# Crystals of space group P6/mmm that contain platinum: lattice parameter a and density

Below are the calculated lattice parameter a and density of 6 crystals of space group P6/mmm that contain platinum. All values were obtained with PBE in SIESTA.

```
crystal   a (Å)  density (g/cm³)
BaPt5      5.61           15.500
BaSrPt10   5.55           15.463
LaPt3B     5.52           14.203
SrPt5      5.49           15.420
LaPt5      5.44           16.218
CaPt5      5.38           15.186
```

BaPt5 shows the largest lattice parameter a, 5.61 Å, while CaPt5 shows the smallest lattice parameter a, 5.38 Å. Sorting by the density does not bring the lattice parameter a into any recognizable order. In the series CaPt5 5.38 Å, SrPt5 5.49 Å, BaPt5 5.61 Å, one element is replaced by the next one down its group, and the lattice parameter a rises at each step.